Below are calculated effective electron masses for 7 crystals that contain carbon. Method: rev-vdW-DF2, program: CP2K. The geometries used here were relaxed with PBE first. The mean atomic mass is simply taken from each formula and isn't part of the calculated results.

```json
[
  {"crystal": "HfSi4C5", "structure": "R3m", "electron mass (mₑ)": 0.69, "mean atomic mass (u)": 35.09},
  {"crystal": "TiSi5C6", "structure": "R3", "electron mass (mₑ)": 0.68, "mean atomic mass (u)": 21.70},
  {"crystal": "HfTiSi2C4", "structure": "P3m1", "electron mass (mₑ)": 0.57, "mean atomic mass (u)": 41.32},
  {"crystal": "ZrSi5C6", "structure": "R3", "electron mass (mₑ)": 0.48, "mean atomic mass (u)": 25.31},
  {"crystal": "HfSi5C6", "structure": "R3", "electron mass (mₑ)": 0.45, "mean atomic mass (u)": 32.58},
  {"crystal": "Si4GeC5", "structure": "R3m", "electron mass (mₑ)": 0.32, "mean atomic mass (u)": 24.50},
  {"crystal": "SiSnC2", "structure": "I-42d", "electron mass (mₑ)": 0.28, "mean atomic mass (u)": 42.70}
]
```

HfSi4C5 has the largest effective electron mass in the table at 0.69 mₑ, and SiSnC2 the smallest at 0.28 mₑ. Effective electron mass and mean atomic mass show no clear connection in this set of crystals.